## Calculated lattice parameter c, volume per atom and Fermi velocity of crystals of the CdI2 type

The table lists the lattice parameter c, volume per atom and Fermi velocity of 10 crystals of the CdI2 type, calculated with PBE in Quantum ESPRESSO 7.5. The mean atomic mass is taken from the formula, not from any calculation.

| crystal | mean atomic mass (u) | c (Å) | volume per atom (Å³) | mean Fermi velocity (×10⁵ m/s) |
|---|---|---|---|---|
| Ag2Au | 138 | 7.162 | 17.847 | 12.8 |
| RhIr2 | 162 | 6.681 | 14.326 | 6.0 |
| RhRu2 | 102 | 6.622 | 13.923 | 5.2 |
| BaSi2 | 64 | 5.352 | 25.619 | 5.5 |
| PdTe2 | 121 | 5.214 | 25.333 | 6.3 |
| SrSi2 | 48 | 5.158 | 23.626 | 6.1 |
| Ta2B | 124 | 5.040 | 14.638 | 3.9 |
| Ag2O | 77 | 4.988 | 14.733 | 3.5 |
| CaSi2 | 32 | 4.927 | 21.517 | 6.4 |
| V2C | 38 | 4.523 | 10.889 | 2.1 |

The lattice parameter c ranges from 4.523 Å for V2C to 7.162 Å for Ag2Au. Mean atomic mass and lattice parameter c tend to rise together: a higher mean atomic mass mostly means a larger lattice parameter c. The tendency fails for Ta2B compared with BaSi2: mean atomic mass 124 u against 64 u, yet lattice parameter c 5.040 Å against 5.352 Å, so its lattice parameter c is smaller despite its higher mean atomic mass. The lattice parameter c rises at every step down the group: CaSi2 4.927 Å, SrSi2 5.158 Å, BaSi2 5.352 Å.